Listed here are 8 crystals of two elements together with their density, mean nearest-neighbour distance and formation energy, each calculated with PET-OMat-S in UPET 0.3.1.

```json
[
  {"crystal": "Ti4C3 (R-3m)", "density (g/cm³)": 4.23, "mean nearest-neighbour distance (Å)": 2.0803, "formation energy (eV/atom)": -0.559},
  {"crystal": "WP (wurtzite)", "density (g/cm³)": 11.02, "mean nearest-neighbour distance (Å)": 2.4097, "formation energy (eV/atom)": 0.080},
  {"crystal": "Cu3Pt (P4/mmm)", "density (g/cm³)": 12.52, "mean nearest-neighbour distance (Å)": 2.5326, "formation energy (eV/atom)": -0.087},
  {"crystal": "Cu3Pd (Pmmm)", "density (g/cm³)": 9.67, "mean nearest-neighbour distance (Å)": 2.5631, "formation energy (eV/atom)": -0.084},
  {"crystal": "WMo (P4/nmm)", "density (g/cm³)": 14.54, "mean nearest-neighbour distance (Å)": 2.7455, "formation energy (eV/atom)": -0.006},
  {"crystal": "Se7S (I4/mmm)", "density (g/cm³)": 5.51, "mean nearest-neighbour distance (Å)": 2.7553, "formation energy (eV/atom)": 0.248},
  {"crystal": "ReMo (R-3m)", "density (g/cm³)": 15.16, "mean nearest-neighbour distance (Å)": 2.7855, "formation energy (eV/atom)": 0.205},
  {"crystal": "Au3W (Fm-3m)", "density (g/cm³)": 18.62, "mean nearest-neighbour distance (Å)": 2.8203, "formation energy (eV/atom)": 0.503}
]
```

Crystals with a larger mean nearest-neighbour distance tend to have a higher formation energy as well. The tendency does not hold for Cu3Pd and WP. Although the mean nearest-neighbour distance of Cu3Pd is larger (2.5631 Å, compared with 2.4097 Å), its formation energy of −0.084 eV/atom is lower than the 0.080 eV/atom of WP. Au3W shows the largest mean nearest-neighbour distance, 2.8203 Å, whereas Ti4C3 shows the smallest, 2.0803 Å.